Films that contain nitrogen: mean nearest-neighbour distance and surface energy

The following table gives mean nearest-neighbour distance and surface energy for 11 films that contain nitrogen. The values were obtained from PET-OMat-S calculations performed with UPET.

```
crystal         crystal structure    film  mean nearest-neighbour distance (Å)  surface energy (J/m²)
Sc2InN3(110)               I4/mmm   6.9 Å                               2.2208                   0.94
Hf4C3N(11-20)                R-3m   8.1 Å                               2.1968                   3.25
Sc3AlInN5(010)               Imm2   6.7 Å                               2.1749                   0.93
ZrTi2CN2(110)                I4mm   8.7 Å                               2.0963                   1.14
Ti2CN(110)                 P4/mmm   4.2 Å                               2.0640                   1.48
Sc2GaN3(100)               Cmc2_1  16.1 Å                               2.0162                   1.41
AlFe6AsN2(100)              I-42m  10.4 Å                               1.9726                   1.60
CrN(110)                rock salt   7.2 Å                               1.9531                   1.63
ScGaN2(11-20)                P3m1   6.8 Å                               1.9436                   1.31
Al2PN(11-20)                  R3m   3.4 Å                               1.9365                   0.40
GaB2N3(100)                  Imm2   4.1 Å                               1.5597                   1.75
```

Among the crystals listed, Hf4C3N(11-20) has the highest surface energy (3.25 J/m²) and Al2PN(11-20) the lowest (0.40 J/m²). Comparing mean nearest-neighbour distance with surface energy across the table reveals no clear trend. Averaged over the 3 crystals that contain carbon, the surface energy is 1.96 J/m². For the remaining crystals the mean is 1.25 J/m².